The work function and density of states near the Fermi level of 11 films that contain gallium were obtained from HSE06 calculations run in the unnamed plane-wave code, and the results are tabulated here. The geometries used here came from an earlier relaxation with r2SCAN.

| crystal | crystal structure | film | work function (eV) | DOS within 0.2 eV of the Fermi level (states/eV per atom) |
|---|---|---|---|---|
| La2GaIn(110) | P4/mmm | 10.7 Å | 2.9 | 0.60 |
| Ti2GaC(11-20) | P6_3/mmc | 7.6 Å | 3.0 | 0.49 |
| Sc4GaPt3(11-20) | R-3m | 4.6 Å | 3.6 | 0.58 |
| YGaPt2(10-10) | P6_3/mmc | 11.3 Å | 3.7 | 0.38 |
| MgGa3Ni4(10-10) | R-3m | 3.6 Å | 3.8 | 0.35 |
| HfGaNi(10-10) | P-62m | 17.6 Å | 4.1 | 0.32 |
| ZnGaCuIr(100) | I-4m2 | 7.6 Å | 4.4 | 0.29 |
| GaFe3(311) | Cu3Au type | 4.3 Å | 4.5 | 0.27 |
| AlGa8Ni6(10-11) | R-3 | 11.1 Å | 4.5 | 0.32 |
| Al4GaCo5(110) | P4/mmm | 6.0 Å | 4.7 | 0.36 |
| GaNi7P2(100) | I4/mmm | 3.6 Å | 4.9 | 0.35 |

Of the crystals in the table, La2GaIn(110) had the highest density of states near the Fermi level, at 0.60 states/eV per atom, and GaFe3(311) the lowest, at 0.27 states/eV per atom. Where the density of states near the Fermi level was higher, the work function was usually smaller. One counterexample was Al4GaCo5(110), whose density of states near the Fermi level of 0.36 states/eV per atom was higher than that of HfGaNi(10-10), at 0.32 states/eV per atom. Its work function, 4.7 eV, was nevertheless larger than the 4.1 eV found for HfGaNi(10-10). Another exception concerned GaNi7P2(100) and ZnGaCuIr(100). Although GaNi7P2(100) had the higher density of states near the Fermi level, at 0.35 states/eV per atom against 0.29 states/eV per atom, its work function was larger, at 4.9 eV against 4.4 eV for ZnGaCuIr(100).